### Crystals that contain oxygen compared by minimum direct gaps

Using VASP 6.6.1 with r2SCAN+D4, we obtained the minimum direct gaps of 15 crystals that contain oxygen, listed in the table below. All crystals entered the calculations in structures previously relaxed with r2SCAN. The mean atomic mass is not a result of the calculations. It follows directly from the formula.

| crystal | minimum direct gap (eV) | mean atomic mass (u) |
|---|---|---|
| Mg3Zn4CdO8 (Pm) | 1.942 | 35.93 |
| BaMgC2O6 (R-3m) | 4.807 | 28.17 |
| Ca5ZnO6 (P-6m2) | 2.975 | 30.15 |
| Si2N2O (Cmc2_1) | 5.632 | 20.04 |
| SiO2 (I-42d) | 6.523 | 20.03 |
| LaSO (Cmce) | 2.397 | 62.32 |
| BaCeO3 (Pnma) | 2.463 | 65.09 |
| LaLu2AlO6 (Pmn2_1) | 4.178 | 61.18 |
| Bi2TeO6 (Cmce) | 2.020 | 71.28 |
| LiInSi2O6 (C2/c) | 4.699 | 27.39 |
| AlGaCu2O4 (Imm2) | 1.850 | 35.97 |
| LaCuSeO (P4/nmm) | 1.873 | 74.36 |
| SiO2 (rutile) | 6.483 | 20.03 |
| CsLuC2O6 (C2/c) | 5.247 | 42.79 |
| LaAlBi2O6 (Pmn2_1) | 2.488 | 67.98 |

The minimum direct gap and the mean atomic mass tend to move in opposite directions. Where the minimum direct gap is larger, the mean atomic mass is mostly lower. An exception appears between LaAlBi2O6 (minimum direct gap 2.488 eV, mean atomic mass 67.98 u) and AlGaCu2O4 (minimum direct gap 1.850 eV, mean atomic mass 35.97 u). The minimum direct gap is larger for LaAlBi2O6, but its mean atomic mass is higher. The mean minimum direct gap is 5.834 eV for the 4 crystals that contain silicon and 2.931 eV for the remaining ones. No crystal in the table exceeds the minimum direct gap of SiO2 (I-42d), and none falls below that of AlGaCu2O4. With minimum direct gaps of 1.850 eV and 1.873 eV, AlGaCu2O4 and LaCuSeO are close in minimum direct gap. Their mean atomic masses differ clearly, at 35.97 u and 74.36 u.